This table gathers calculated effective hole masses for 8 crystals that contain zinc. The calculations were done in the unnamed plane-wave code with r2SCAN. Before these calculations, the structures were relaxed with a different method, PBE. The mean atomic mass simply follows from each formula and does not come from the calculations.

```
crystal      structure  mean atomic mass (u)  hole mass (mₑ)
ZnAl6SiN8           Pm                    23             1.2
Sc2Zn2CdO6         R3m                    39             1.0
MgZnCd2O4         P3m1                    47             0.5
MgZnCd4O6         P3m1                    53             0.4
CdZnS2           P-4m2                    60             0.4
Li2ZnSeO        P4/mmm                    35             0.4
MgZnCdHgSe4       Aem2                    90             0.3
Zn4Te2SeS           Cm                    78             0.3
```

The mean effective hole mass is 0.3 mₑ for the 3 crystals that contain selenium and 0.7 mₑ for those that do not. As a rule of thumb for this table, the mean atomic mass is lower in crystals whose effective hole mass is larger. MgZnCd2O4 and Li2ZnSeO go against this. Although MgZnCd2O4 has the larger effective hole mass of the two, 0.5 mₑ against 0.4 mₑ, its mean atomic mass is higher, 47 u against 35 u.

Calculations of this kind do not show whether all of these crystals can actually be made, and some of them exist only on paper.